**Calculated work function and density of states near the Fermi level for films that contain germanium**

Computed values of the work function and density of states near the Fermi level are given for 7 films that contain germanium. We used PBEsol within GPAW with local orbitals. The geometries come from an earlier relaxation with r2SCAN.

```
crystal           crystal structure    film  work function (eV)  DOS within 0.2 eV of the Fermi level (states/eV per atom)
Si2GeSnC2(11-20)               P3m1   7.0 Å                4.71                                                      0.419
W2MoSi4Ge2(010)                C2/m   9.1 Å                4.49                                                      0.494
WMoSi3Ge(010)                  Amm2   4.6 Å                4.53                                                      0.621
TiPtGe2(010)                 Pmc2_1  12.9 Å                4.93                                                      0.663
TiGe2(010)                     Fddd   4.3 Å                4.73                                                      0.726
WGe2(100)                    I4/mmm   6.6 Å                4.87                                                      0.752
MoSiGe(010)                    Fdd2   4.4 Å                4.47                                                      0.801
```

The density of states near the Fermi level reaches its maximum of 0.801 states/eV per atom for MoSiGe(010). Its minimum, 0.419 states/eV per atom, belongs to Si2GeSnC2(11-20). The density of states near the Fermi level and the work function show no clear relation in this table. Averaged over the 4 crystals that contain silicon, the density of states near the Fermi level is 0.584 states/eV per atom. The other crystals give a mean of 0.714 states/eV per atom.